# Crystals that contain ruthenium: density, elastic constant C44 and entropy at 298 K

We calculated the density, elastic constant C44 and entropy at 298 K of 9 crystals that contain ruthenium. The method was PBEsol, and the runs were done in VASP. One column is different. The mean atomic mass comes from the formula, not from the calculations.

\begin{tabular}{lrrrr}
\hline
crystal & density (g/cm³) & C44 (GPa) & mean atomic mass (u) & entropy at 298 K (J/(K·mol of atoms)) \\
\hline
TaRuW2 (F-43m) & 17.308 & 125.8 & 162 & 35.8 \\
LaRu2As2 (I4/mmm) & 8.918 & 64.0 & 98 & 35.0 \\
TaNbRuW (F-43m) & 14.645 & 104.3 & 140 & 32.6 \\
PtRu3 (Cu3Au type) & 15.100 & 254.7 & 125 & 31.9 \\
IrRu2 (CdI2 type) & 16.054 & 208.5 & 131 & 31.7 \\
YRu3B2 (P6/mmm) & 8.909 & 127.5 & 69 & 26.0 \\
RuWSi (half-Heusler) & 10.799 & 107.8 & 104 & 25.9 \\
Al3NiIrRu (P4mm) & 9.372 & 126.3 & 72 & 25.2 \\
Al3Ru2 (I4/mmm) & 6.983 & 122.0 & 57 & 23.3 \\
\hline
\end{tabular}

TaRuW2 has the highest entropy at 298 K here, 35.8 J/(K·mol of atoms). Al3Ru2 has the lowest, 23.3 J/(K·mol of atoms). The mean atomic mass and the entropy at 298 K tend to move together. A higher mean atomic mass usually comes with a higher entropy at 298 K. There can be exceptions. Not every pair follows this. For IrRu2, the mean atomic mass is 131 u, above the 98 u of LaRu2As2. But the entropy at 298 K of IrRu2 is 31.7 J/(K·mol of atoms), which is lower than the 35.0 J/(K·mol of atoms) of LaRu2As2.